Computed maximum zone-centre phonon frequency without LO shift, mean nearest-neighbour distance and minimum optical phonon frequency of crystals of space group P6_3/mmc that contain gallium

This table records the calculated maximum zone-centre phonon frequency without LO shift, mean nearest-neighbour distance and minimum optical phonon frequency for 6 crystals of space group P6_3/mmc that contain gallium. All calculations were done with PET-MAD-S 1.6+D3(BJ) in UPET 0.3.1.

| crystal | max. phonon at Γ, no LO shift (cm⁻¹) | mean nearest-neighbour distance (Å) | min. optical phonon at Γ (cm⁻¹) |
|---|---|---|---|
| GaInO3 | 680.69 | 1.9832 | 88.8 |
| GaAgO2 | 687.48 | 2.0141 | 31.0 |
| GaSe | 303.75 | 2.4477 | 18.5 |
| GaInSe3 | 270.86 | 2.5881 | -131.8 |
| Ti3Ga | 293.77 | 2.7693 | 139.3 |
| GaInTe3 | 218.78 | 2.8302 | -127.0 |

The maximum zone-centre phonon frequency without LO shift and the mean nearest-neighbour distance mostly ran in opposite directions: crystals with a higher maximum zone-centre phonon frequency without LO shift generally showed a smaller mean nearest-neighbour distance. The tendency did not hold for GaAgO2 and GaInO3. Although the maximum zone-centre phonon frequency without LO shift of GaAgO2 was higher (687.48 cm⁻¹, compared with 680.69 cm⁻¹), its mean nearest-neighbour distance came out larger (2.0141 Å, compared with 1.9832 Å). The largest mean nearest-neighbour distance in the table was found for GaInTe3 (2.8302 Å), the smallest mean nearest-neighbour distance for GaInO3 (1.9832 Å). Where the table showed a negative phonon frequency, this represented an imaginary mode, and the structure in question was recorded as not stable in this form.